## Calculated density and mean nearest-neighbour distance of crystals of space group P3m1

Using VASP with SCAN, we computed the density and mean nearest-neighbour distance of 13 crystals of space group P3m1, and the table reports the results. The mean atomic mass needs no calculation, since it follows from the chemical formula alone.

```
crystal	density (g/cm³)	mean nearest-neighbour distance (Å)	mean atomic mass (u)
NiCuIr	14.4	2.50	104.8
Al3CoNiRu	7.0	2.46	49.9
GaIn3N4	6.7	2.07	58.8
GeSn2Pb	6.5	2.76	129.3
Ga3SbAs2	5.4	2.48	80.1
Ge5C	5.4	2.23	62.5
MgCd2Te3	5.1	2.81	105.3
NbSiC2	4.9	1.96	36.3
AlSbAsN	4.9	2.14	59.4
Al3Sb2N	4.2	2.29	56.4
Al3As2N	3.7	2.17	40.8
Al2PN	2.8	2.02	24.7
Al3P2N	2.6	2.13	26.2
```

The mean nearest-neighbour distance ranges from 1.96 Å for NbSiC2 to 2.81 Å for MgCd2Te3. As a rule, though not without exceptions, the crystals with the larger mean nearest-neighbour distances also show the higher mean atomic masses. Compared with AlSbAsN, Al3CoNiRu has a larger mean nearest-neighbour distance (2.46 Å versus 2.14 Å) but a mean atomic mass that is lower (49.9 u versus 59.4 u), contrary to the general tendency. In the series Al3P2N 2.13 Å, Al3As2N 2.17 Å, Al3Sb2N 2.29 Å, only one element changes, moving down a group of the periodic table, and the mean nearest-neighbour distance rises at each step.